### Calculated formation energy and band gap for crystals that contain tellurium

Below are formation energy and band gap of 9 crystals that contain tellurium. All values come from PBE calculations run in GPAW 26.7.0.

| crystal | formation energy (eV/atom) | band gap (eV) |
|---|---|---|
| Zr2TeN (P4/mmm) | −0.09 | 0.000 |
| IrTeSe (Pmn2_1) | −0.22 | 0.000 |
| Zn2TeSe (Amm2) | −0.31 | 0.000 |
| Ru2Sb2TeS (P2_1) | −0.33 | 0.706 |
| NaLiAg2Te2 (P-3m1) | −0.53 | 0.531 |
| Zn3CdTe2Se2 (Cmm2) | −0.55 | 0.657 |
| MgCd3Te4 (Cm) | −0.56 | 0.997 |
| K2Te (antifluorite) | −1.03 | 2.168 |
| WTeO6 (I4/m) | −1.45 | 0.966 |

Where the formation energy is higher, the band gap is smaller in most cases. The comparison between Ru2Sb2TeS and NaLiAg2Te2 breaks the pattern. The formation energy is −0.33 eV/atom for Ru2Sb2TeS and −0.53 eV/atom for NaLiAg2Te2, but the band gap of Ru2Sb2TeS, 0.706 eV, is larger than the 0.531 eV found for NaLiAg2Te2.

Measured band gaps are usually larger than those calculated with PBE.